Using PBEsol in the unnamed code, we calculated the surface energy and work function of 8 films with (100) faces that contain nitrogen, and the results are collected in the table below.

```
crystal         crystal structure    film  surface energy (J/m²)  work function (eV)
Mg2SiSnN4(100)                I-4   7.1 Å                    3.0               5.405
VWN2(100)                    Imm2   9.8 Å                    2.9               4.479
Th2CoN3(100)                 Immm   5.3 Å                    2.5               3.696
ZrHfN(100)                   Cmmm   7.5 Å                    2.3               3.575
YSc2In2N5(100)               C2/m  14.0 Å                    2.3               5.055
AlB2PN2(100)                 Imm2   6.4 Å                    2.1               4.321
Ti2N(100)                I4_1/amd  10.3 Å                    2.1               3.331
Sc5AlN6(100)                 C2/m  19.9 Å                    1.2               3.392
```

No crystal in the table has a surface energy above that of Mg2SiSnN4(100), which comes to 3.0 J/m², and none falls below that of Sc5AlN6(100), at 1.2 J/m². As a loose trend, the surface energy is higher in those crystals whose work function is larger. The comparison of AlB2PN2(100) with ZrHfN(100) goes against the trend. With 4.321 eV to 3.575 eV, AlB2PN2(100) has the larger work function, but with 2.1 J/m² to 2.3 J/m², its surface energy is the lower of the two. Although Ti2N(100) and Sc5AlN6(100) barely differ in work function (3.331 eV and 3.392 eV), their surface energy is clearly different (2.1 J/m² and 1.2 J/m²).